### Antimony-doped crystals: substitution energy, distance to the site's neighbours and change in volume per atom

Here we list 13 antimony-doped crystals together with their substitution energy, distance to the site's neighbours and change in volume per atom. The values are results of SevenNet-l3i5 calculations that we run in SevenNet.

```
crystal      crystal structure                      defect  substitution energy (eV)  mean distance to neighbours (Å)  change in volume (%)
ZnGeCS              I2_12_12_1  Sb-doped, cell of 32 atoms                       2.1                             2.56                 2.348
SiC                   wurtzite  Sb-doped, cell of 48 atoms                       5.0                             2.40                 3.981
TiSnO4                   I-4m2  Sb-doped, cell of 30 atoms                       1.0                             2.05                 0.625
Cu2O                     Pn-3m  Sb-doped, cell of 24 atoms                      −0.3                             2.18                −0.341
Bi                        R-3m  Sb-doped, cell of 32 atoms                       0.0                             3.31                −0.381
Hf2SiSnO8                I-4m2  Sb-doped, cell of 48 atoms                       0.9                             1.89                 0.023
ZnCu2SiSe4                 I-4  Sb-doped, cell of 32 atoms                       1.1                             2.64                 2.741
CoNi3Si8                 Pm-3m  Sb-doped, cell of 24 atoms                       1.5                             2.45                 3.901
Ni2MoSi3                   R3m  Sb-doped, cell of 24 atoms                       1.0                             2.46                 3.026
Ti6Sn2B                  P-62m  Sb-doped, cell of 27 atoms                      −0.5                             2.82                −0.137
Cd2Hg2Te3Se                R3m  Sb-doped, cell of 32 atoms                       0.8                             2.98                 0.627
Ge3TeSeS                    Cm  Sb-doped, cell of 24 atoms                       1.0                             2.75                 1.003
Rb2Sc2Bi2S              I4/mmm  Sb-doped, cell of 35 atoms                      −0.4                             3.10                −0.216
```

The table places Sb-doped SiC at one end of the substitution energy range, with 5.0 eV, and Sb-doped Ti6Sn2B at the other, with −0.5 eV. As a rule, where the substitution energy is higher, the change in volume per atom is larger too. Compare Sb-doped Bi with Sb-doped Ti6Sn2B: Sb-doped Bi has the higher substitution energy, 0.0 eV against −0.5 eV, while its change in volume per atom of −0.381 % is smaller than the −0.137 % of Sb-doped Ti6Sn2B. A mean substitution energy of 1.9 eV holds for the 5 crystals that contain silicon, against 0.5 eV for the remaining ones. Defect energies on this page are for neutral defects, with atoms exchanged with the pure elements.